Crystals of space group P4/mmm that contain oxygen: calculated density, maximum zone-centre phonon frequency without LO shift and mean nearest-neighbour distance

The following table contains calculated values of the density, maximum zone-centre phonon frequency without LO shift and mean nearest-neighbour distance for 8 crystals of space group P4/mmm that contain oxygen. The calculations were performed in MACE with MACE-MPA-0. Unlike the other columns, the mean atomic mass derives from the chemical formula alone.

\begin{tabular}{lrrrr}
\hline
crystal & density (g/cm³) & mean atomic mass (u) & max. phonon at Γ, no LO shift (cm⁻¹) & mean nearest-neighbour distance (Å) \\
\hline
Ti2AlAgO6 & 4.8 & 32.66 & 847.49 & 2.051 \\
Mg2TiSnO6 & 4.2 & 31.12 & 843.26 & 2.072 \\
LiHf2BiO6 & 8.0 & 66.89 & 791.76 & 2.209 \\
BaSrHfTiO6 & 6.7 & 54.73 & 770.80 & 2.171 \\
Ti3SnPb2O9 & 7.3 & 54.71 & 675.09 & 2.143 \\
KSrNb2O6 & 5.0 & 40.85 & 624.60 & 2.199 \\
In3ClO4 & 6.0 & 55.49 & 564.78 & 2.303 \\
CaCd2PbO4 & 7.1 & 67.01 & 519.48 & 2.316 \\
\hline
\end{tabular}

At 847.49 cm⁻¹, the maximum zone-centre phonon frequency without LO shift of Ti2AlAgO6 is the highest in this set. That of CaCd2PbO4, at 519.48 cm⁻¹, is the lowest. In general, crystals with a larger mean nearest-neighbour distance have a lower maximum zone-centre phonon frequency without LO shift, although the relation is not strict. The tendency is not followed by LiHf2BiO6 and Ti3SnPb2O9. Here LiHf2BiO6 has the larger mean nearest-neighbour distance, 2.209 Å compared with 2.143 Å, while its maximum zone-centre phonon frequency without LO shift of 791.76 cm⁻¹ is higher than the value of 675.09 cm⁻¹ for Ti3SnPb2O9. For LiHf2BiO6 and KSrNb2O6, the mean nearest-neighbour distance differs only slightly (2.209 Å against 2.199 Å), whereas the maximum zone-centre phonon frequency without LO shift differs markedly (791.76 cm⁻¹ against 624.60 cm⁻¹).